# Calculated degree of spin polarisation near the Fermi level, density of states near the Fermi level and net spin moment per atom for crystals that contain cobalt

For 12 crystals that contain cobalt I have put together the degree of spin polarisation near the Fermi level, density of states near the Fermi level and net spin moment per atom below. None of these numbers are measured. They come from rVV10 calculations run in VASP 6.6.1.

```json
[
  {"crystal": "CoSBr", "structure": "Pmmn", "degree of spin polarisation (%)": 17.5, "DOS within 0.2 eV of the Fermi level (states/eV per atom)": 0.3, "net moment per atom (μB)": 0.0},
  {"crystal": "Al4CoNi3", "structure": "P4/mmm", "degree of spin polarisation (%)": 7.3, "DOS within 0.2 eV of the Fermi level (states/eV per atom)": 0.5, "net moment per atom (μB)": 0.1},
  {"crystal": "CoNi2PtB2", "structure": "Fmm2", "degree of spin polarisation (%)": 10.6, "DOS within 0.2 eV of the Fermi level (states/eV per atom)": 0.7, "net moment per atom (μB)": 0.2},
  {"crystal": "In3Co2Au3", "structure": "P3m1", "degree of spin polarisation (%)": 29.8, "DOS within 0.2 eV of the Fermi level (states/eV per atom)": 0.6, "net moment per atom (μB)": 0.4},
  {"crystal": "MnCoNi2B2", "structure": "Fmm2", "degree of spin polarisation (%)": 1.4, "DOS within 0.2 eV of the Fermi level (states/eV per atom)": 0.9, "net moment per atom (μB)": 0.5},
  {"crystal": "FeCoNi2B2", "structure": "Fmm2", "degree of spin polarisation (%)": 37.9, "DOS within 0.2 eV of the Fermi level (states/eV per atom)": 1.0, "net moment per atom (μB)": 0.5},
  {"crystal": "InCo2Ni", "structure": "I4/mmm", "degree of spin polarisation (%)": 73.2, "DOS within 0.2 eV of the Fermi level (states/eV per atom)": 1.3, "net moment per atom (μB)": 0.8},
  {"crystal": "MnCoNiSi", "structure": "F-43m", "degree of spin polarisation (%)": 46.7, "DOS within 0.2 eV of the Fermi level (states/eV per atom)": 1.0, "net moment per atom (μB)": 1.1},
  {"crystal": "CoNi", "structure": "R-3m", "degree of spin polarisation (%)": 72.9, "DOS within 0.2 eV of the Fermi level (states/eV per atom)": 1.2, "net moment per atom (μB)": 1.2},
  {"crystal": "MnCoNiGe", "structure": "F-43m", "degree of spin polarisation (%)": 45.9, "DOS within 0.2 eV of the Fermi level (states/eV per atom)": 1.0, "net moment per atom (μB)": 1.2},
  {"crystal": "MnCoNiSn", "structure": "F-43m", "degree of spin polarisation (%)": 46.1, "DOS within 0.2 eV of the Fermi level (states/eV per atom)": 0.9, "net moment per atom (μB)": 1.2},
  {"crystal": "MnCoNiPb", "structure": "F-43m", "degree of spin polarisation (%)": 42.3, "DOS within 0.2 eV of the Fermi level (states/eV per atom)": 0.8, "net moment per atom (μB)": 1.3}
]
```

- The density of states near the Fermi level ranges from 0.3 states/eV per atom for CoSBr up to 1.3 states/eV per atom for InCo2Ni.
- On the whole, the degree of spin polarisation near the Fermi level goes up with the density of states near the Fermi level: where the density of states near the Fermi level is higher, the degree of spin polarisation near the Fermi level is mostly higher too.
- An example that does not fit is MnCoNi2B2, whose density of states near the Fermi level of 0.9 states/eV per atom is higher than the 0.6 states/eV per atom of In3Co2Au3, while its degree of spin polarisation near the Fermi level, at 1.4 %, is lower than the 29.8 % of In3Co2Au3.